**Calculated maximum shift of a host atom and gap between filled and empty levels of iodine vacancies**

The table below lists the maximum shift of a host atom and gap between filled and empty levels of 9 iodine vacancies, which we calculate with PBE in GPAW 26.7.0.

```
crystal  crystal structure                                                                 defect  max. shift of a host atom (Å)  gap between filled and empty levels (eV)
Zn2PI                    –                                     I vacancy, sheet, cell of 35 atoms                          0.790                                      0.00
BaI2                 P-62m                              I vacancy (4-fold site), cell of 26 atoms                          0.295                                      0.16
LiI               wurtzite  I vacancy, −1.2% biaxial strain in the (0001) plane, cell of 35 atoms                          0.243                                      0.67
GeI2                     –                                     I vacancy, sheet, cell of 35 atoms                          0.238                                      0.33
PbIF                     –                                     I vacancy, sheet, cell of 23 atoms                          0.158                                      0.00
Ca3PI3               Pm-3m                                            I vacancy, cell of 27 atoms                          0.124                                      0.52
SrI2                  Pnma                              I vacancy (3-fold site), cell of 23 atoms                          0.093                                      0.31
TlI              rock salt                                            I vacancy, cell of 31 atoms                          0.087                                      0.00
CsI              CsCl type                                            I vacancy, cell of 31 atoms                          0.033                                      0.02
```

Of all crystals in the table, the I vacancy in Zn2PI has the largest maximum shift of a host atom (0.790 Å) and the I vacancy in CsI the smallest (0.033 Å). In this table, maximum shift of a host atom and gap between filled and empty levels show no clear relation.